Computed lattice parameter a and density of crystals of the CsCl type

The table contains 6 crystals of the CsCl type together with their lattice parameter a and density, which were calculated with PBEsol+D4 in GPAW. The mean atomic mass followed from the formula and was therefore not one of the calculated results.

```
crystal,a (Å),mean atomic mass (u),density (g/cm³)
AlIr,2.97,109.60,13.84
AlPt,3.05,111.03,13.05
NbRu,3.13,96.99,10.53
TiAl,3.14,37.42,4.01
TiAu,3.21,122.42,12.33
NaCl,3.42,29.22,2.42
```

Crystals with a larger lattice parameter a tended to have a lower density. TiAu and NbRu went against this. With 3.21 Å, TiAu had a larger lattice parameter a than NbRu, which had 3.13 Å. Even so, the density of TiAu, 12.33 g/cm³, was higher than that of NbRu, 10.53 g/cm³. Of all the crystals in the table, NaCl had the largest lattice parameter a (3.42 Å), and AlIr had the smallest lattice parameter a (2.97 Å).